Here are 10 crystals that contain phosphorus with their shear modulus, elastic constant C13 and mean nearest-neighbour distance. The values come from SevenNet-l3i5 calculations run in SevenNet 0.13.0.

| crystal | structure | shear modulus (GPa) | C13 (GPa) | mean nearest-neighbour distance (Å) |
|---|---|---|---|---|
| Ga2In2Sb3P | R3m | 18.22 | 21.76 | 2.6218 |
| Zn3AsP | P-6m2 | 22.12 | 32.44 | 2.4284 |
| BaPd2AsP | P4mm | 22.71 | 45.42 | 2.6547 |
| Ga6Sb3As2P | P31m | 23.85 | 29.26 | 2.4883 |
| ZrZnP | P-62m | 25.50 | 96.97 | 2.6115 |
| In4AsP3 | P3m1 | 30.01 | 31.73 | 2.5964 |
| AlGa2P3 | I-4m2 | 40.06 | 60.79 | 2.3768 |
| Nb5P6 | P6_3/mcm | 50.51 | 80.52 | 2.5248 |
| Mn3Ni3AsP2 | P-6 | 57.31 | 128.33 | 2.2920 |
| Ta2AsP | P-6m2 | 92.41 | 122.20 | 2.5789 |

Shear modulus and elastic constant C13 tend to move together here. The crystals with a higher shear modulus mostly show a higher elastic constant C13. This does not hold for Ga6Sb3As2P and Zn3AsP, though: the shear modulus of Ga6Sb3As2P is higher (23.85 GPa compared with 22.12 GPa), yet its elastic constant C13 is lower than that of Zn3AsP (29.26 GPa compared with 32.44 GPa). Ta2AsP has the highest shear modulus in the table at 92.41 GPa, and Ga2In2Sb3P the lowest at 18.22 GPa. These results don't show whether each crystal can be made. Some have only been described on paper.